The table lists net spin moment per atom, degree of spin polarisation near the Fermi level and density of states near the Fermi level for 9 crystals that contain cobalt, calculated with TPSS in VASP. All calculations used structures relaxed earlier with PBEsol. Mean atomic masses follow from the formulas, not from the calculations.

```
crystal	structure	net moment per atom (μB)	degree of spin polarisation (%)	DOS within 0.2 eV of the Fermi level (states/eV per atom)	mean atomic mass (u)
FeCoNi6	Pmm2	1.043	70.55	1.1	58.37
Co2RhIr	Cm	0.707	4.39	1.4	103.25
CoRh	WC type	1.207	17.30	1.1	80.92
CdCo3O4	Pm-3m	1.109	82.22	1.3	44.15
CaCo2AsP	I4mm	0.234	29.01	0.5	52.77
ScCoO3	P4mm	0.374	37.11	0.4	30.38
Mg2Co3O5	I-4m2	0.787	8.42	0.4	30.54
Co3NiSn2	Amm2	0.460	52.45	1.1	78.82
FeCo	R-3m	2.067	51.07	1.0	57.39
```

The mean atomic mass does not follow the degree of spin polarisation near the Fermi level in any clear way here. Of all entries, CdCo3O4 has the highest degree of spin polarisation near the Fermi level and Co2RhIr the lowest degree of spin polarisation near the Fermi level, at 82.22 % and 4.39 %.